## Point defects in crystals that contain nitrogen: gap between filled and empty levels and maximum atomic spin moment

For 6 point defects in crystals that contain nitrogen I have computed the gap between filled and empty levels and maximum atomic spin moment with DSH, using VASP. The results are collected in the table below. I did not relax the structures with the method used for the properties but beforehand, with r2SCAN.

| crystal | crystal structure | defect | gap between filled and empty levels (eV) | max. spin moment of an atom (μB) |
|---|---|---|---|---|
| GaN | wurtzite | 25% Au | 0.00 | 0.05 |
| AlN | rock salt | Zn-doped, cell of 32 atoms | 0.00 | 0.07 |
| MgCN2 | R-3m | Ge-doped, cell of 64 atoms | 2.36 | 0.33 |
| Mg2InSbN4 | Pmn2_1 | Ge-doped, cell of 32 atoms | 1.43 | 0.53 |
| GeN2 | Pa-3 | O-doped, cell of 24 atoms | 2.60 | 0.60 |
| Si3N4 | P6_3/m | Nb-doped, cell of 42 atoms | 3.31 | 0.74 |

On the whole, crystals with a larger maximum atomic spin moment also have a larger gap between filled and empty levels, although the rule is not without exceptions. A counterexample: Ge-doped Mg2InSbN4 (maximum atomic spin moment 0.53 μB, gap between filled and empty levels 1.43 eV) and Ge-doped MgCN2 (maximum atomic spin moment 0.33 μB, gap between filled and empty levels 2.36 eV). The maximum atomic spin moment of Ge-doped Mg2InSbN4 is larger, yet its gap between filled and empty levels is smaller.